**Calculated density of states near the Fermi level and surface energy of films that contain gold**

Listed are 7 films that contain gold and their density of states near the Fermi level and surface energy. The calculations used PBE and were carried out in GPAW 26.7.0 with local orbitals.

| crystal | crystal structure | film | DOS within 0.2 eV of the Fermi level (states/eV per atom) | surface energy (J/m²) |
|---|---|---|---|---|
| ScGaAu(11-20) | P6_3mc | 8.9 Å | 0.72 | 1.377 |
| CuAuSnBi(11-20) | P3m1 | 6.7 Å | 0.54 | 0.697 |
| AuPdSn2(11-20) | P-3m1 | 4.2 Å | 0.45 | 0.685 |
| CuAuSn2(001) | Pnnm | 8.7 Å | 0.38 | 0.803 |
| InAu(110) | P4/mmm | 13.4 Å | 0.35 | 0.415 |
| MgAu(110) | CsCl type | 18.7 Å | 0.30 | 0.974 |
| AgAu5(100) | C2/m | 14.3 Å | 0.28 | 0.868 |

The density of states near the Fermi level ranges from 0.28 states/eV per atom for AgAu5(100) to 0.72 states/eV per atom for ScGaAu(11-20). The surface energy does not follow the density of states near the Fermi level in any consistent way here.